Table of elemental crystals with their Young's modulus, elastic constant C33 and density of states near the Fermi level

The table lists the Young's modulus, elastic constant C33 and density of states near the Fermi level of 12 elemental crystals, calculated with PBE in VASP.

| crystal | structure | Young's modulus (GPa) | C33 (GPa) | DOS within 0.2 eV of the Fermi level (states/eV per atom) |
|---|---|---|---|---|
| Ti | P6/mmm | 157.2 | 248 | 0.99 |
| Si | P6_3/mmc | 150.5 | 206 | 0.43 |
| Cu | hcp | 132.8 | 246 | 0.33 |
| Ti | hcp | 120.5 | 189 | 1.09 |
| Zr | P6/mmm | 116.2 | 196 | 0.98 |
| Pd | hcp | 97.7 | 249 | 2.45 |
| Sc | hcp | 80.0 | 100 | 2.02 |
| Au | hcp | 65.2 | 182 | 0.30 |
| Sb | R-3m | 57.7 | 36 | 0.06 |
| Au | I4/mmm | 52.8 | 154 | 0.29 |
| Li | hcp | 12.3 | 32 | 0.49 |
| In | hcp | 10.3 | 45 | 0.46 |

The Young's modulus ranges from 10.3 GPa for In to 157.2 GPa for Ti (P6/mmm). As a rule, the Young's modulus is higher where the elastic constant C33 is higher. The tendency does not hold for Pd and Si. Although Pd has a higher elastic constant C33 (249 GPa against 206 GPa), its Young's modulus is lower than that of Si (97.7 GPa against 150.5 GPa). With 248 GPa and 249 GPa, Ti (P6/mmm) and Pd almost match in elastic constant C33, yet they reach a Young's modulus of 157.2 GPa and 97.7 GPa.